**Density, band gap and volume per atom across crystals of three elements**

We calculated the density, band gap and volume per atom of 19 crystals of three elements with vdW-DF-cx, using SIESTA 5.4.2, and collected the results in the table below. The mean atomic mass is set by the formula alone, not by the calculations.

```
crystal          structure  mean atomic mass (u)  density (g/cm³)  band gap (eV)  volume per atom (Å³)
NbRhSn        half-Heusler                104.84             8.92          0.633                19.518
TaSiC2               P-4m2                 58.26             7.85          0.000                12.326
GeBi4Te7             P-3m1                150.15             7.59          0.431                32.835
LiCdBi        half-Heusler                109.44             6.89          0.000                26.378
NbSbBr                P3m1                 98.19             6.84          0.000                23.832
PbSb2O6              P-31m                 60.75             6.63          1.676                15.224
TaAgS3                 R3c                 77.00             6.47          0.539                19.753
AlAuSe2                R3m                 95.47             6.16          0.000                25.731
NbWS4                P-3m1                 67.50             6.15          0.000                18.215
BiSeCl              P6_3mc                107.80             6.08          1.242                29.420
CsPbF3                 R3c                 79.42             5.95          3.369                22.171
ZnSnO2              P2_1/m                 54.02             5.86          1.348                15.304
HfSnS4               P-3m1                 70.91             5.30          0.769                22.221
MgZn5O6                 Cm                 37.27             5.15          1.256                12.009
Al3SbAs2              P3m1                 58.76             3.82          0.728                25.571
KLiTe               P4/nmm                 57.88             3.23          2.574                29.768
MgSiN2              Pna2_1                 20.10             3.06          4.033                10.895
KMgF3     cubic perovskite                 24.08             3.02          7.060                13.234
KLiS                P4/nmm                 26.03             2.00          3.299                21.595
```

The mean band gap is 4.311 eV among the 3 crystals that contain potassium and 1.002 eV among the others. On the whole, the density drops as the band gap rises, though not in every case. Compare NbRhSn and AlAuSe2. The band gap is 0.633 eV for NbRhSn and 0.000 eV for AlAuSe2, so NbRhSn has the larger band gap. Still, its density of 8.92 g/cm³ is higher than the 6.16 g/cm³ of AlAuSe2.